Calculated formation energies of crystals of four elements

This table collects calculated formation energies for 9 crystals of four elements, obtained with PBEsol in VASP 6.6.1. Unlike the other columns, the mean atomic mass is not calculated but taken from the formula.

| crystal | formation energy (eV/atom) | mean atomic mass (u) |
|---|---|---|
| YSc2Cu3O6 (C2/m) | -2.4301 | 38.79 |
| Na2CuBiF6 (P4/mmm) | -2.0397 | 43.25 |
| Al2In2PN3 (Pm) | -0.3565 | 44.57 |
| Zr2HfGeO8 (Cm) | -3.0610 | 46.80 |
| TiCrWN3 (P-3m1) | -0.8574 | 54.29 |
| Zr2Si3Ge4C (R3m) | 0.1491 | 56.92 |
| BaSrPb2O6 (Fm-3m) | -1.7303 | 73.53 |
| GaIn3Sb2N2 (Pm) | 0.0769 | 85.71 |
| In4TeSeC2 (R3m) | 0.4476 | 86.23 |

The mean atomic mass and the formation energy tend to rise together across the table. Zr2HfGeO8 and Na2CuBiF6 are one exception to this tendency: Zr2HfGeO8 has the higher mean atomic mass (46.80 u against 43.25 u), yet its formation energy is lower (-3.0610 eV/atom against -2.0397 eV/atom).